Calculations with MACE-MPA-0+D3(BJ) in MACE 0.3.16 gave Young's modulus and longitudinal speed of sound for 10 crystals of four elements, as tabulated below. The mean atomic mass needs no calculation. It is fixed by the formula.

\begin{tabular}{lrrrr}
\hline
crystal & structure & mean atomic mass (u) & Young's modulus (GPa) & longitudinal speed of sound (km/s) \\
\hline
ScAl2GaO6 & R3 & 26.5 & 266.9 & 8.733 \\
LuYAl2O6 & P-3m1 & 41.4 & 222.2 & 7.000 \\
YGaCO & P6\_3mc & 46.7 & 183.1 & 6.441 \\
Sc2GaInO6 & R-3 & 37.0 & 172.5 & 6.728 \\
TiZn2GeO6 & R3 & 34.7 & 140.6 & 6.545 \\
Al2In2As3P & Pmm2 & 67.4 & 74.2 & 4.950 \\
CdHgSeS & P3m1 & 106.0 & 30.6 & 3.157 \\
Cs2Pb2BrCl5 & I4/mmm & 93.7 & 27.1 & 2.989 \\
Rb2KNaS6 & Cm & 42.5 & 22.4 & 3.510 \\
Li3NbTe3Se & R3m & 71.9 & 17.5 & 2.519 \\
\hline
\end{tabular}

Of all entries, ScAl2GaO6 shows the highest Young's modulus and Li3NbTe3Se the lowest: 266.9 GPa against 17.5 GPa. In most pairs of crystals, the one with the higher Young's modulus also has the higher longitudinal speed of sound. The tendency does not hold for YGaCO and Sc2GaInO6. With Young's modulus values of 183.1 GPa and 172.5 GPa, the longitudinal speed of sound of YGaCO is lower: 6.441 km/s against 6.728 km/s. Mean Young's modulus is 197.1 GPa for the 5 crystals that contain oxygen and 34.4 GPa for the rest.